**Calculated surface energy, electron affinity and band gap across films that contain cadmium**

For 9 films that contain cadmium, the surface energy, electron affinity and band gap listed here were calculated with PBEsol, using GPAW with local orbitals.

```
crystal            crystal structure    film  surface energy (J/m²)  electron affinity (eV)  band gap (eV)
ZnCdTeSe(11-20)                 P3m1   6.4 Å                  0.277                    3.70          1.871
CdSe(10-10)                 wurtzite   7.5 Å                  0.370                    4.37          1.376
Cd2SeS(110)                   P4/mmm   5.5 Å                  0.368                    4.72          0.697
CdHgTeS(11-20)                  P3m1   4.4 Å                  0.227                    3.53          1.994
CdS(11-20)                  wurtzite  10.3 Å                  0.481                    4.39          1.742
Cd2HgTe2Se(11-20)               P3m1   6.8 Å                  0.324                    3.97          1.236
Zn2Cd3S5(010)                     Cm   5.9 Å                  0.576                    3.96          1.991
MgCdS2(110)                   P4/mmm  15.9 Å                  0.499                    4.67          0.287
Zn2CdTe2Se(11-20)               P3m1   8.5 Å                  0.301                    3.72          1.659
```

As a rule, the electron affinity tends to be larger where the surface energy is higher. Against this tendency, Zn2Cd3S5(010) has a higher surface energy than Cd2SeS(110) (0.576 J/m² against 0.368 J/m²) but a smaller electron affinity (3.96 eV against 4.72 eV). For the 4 crystals that contain tellurium, the surface energy averages 0.282 J/m², whereas the other crystals average 0.459 J/m². At the top of the range in surface energy stands Zn2Cd3S5(010) with 0.576 J/m², while CdHgTeS(11-20), with 0.227 J/m², sits at the bottom.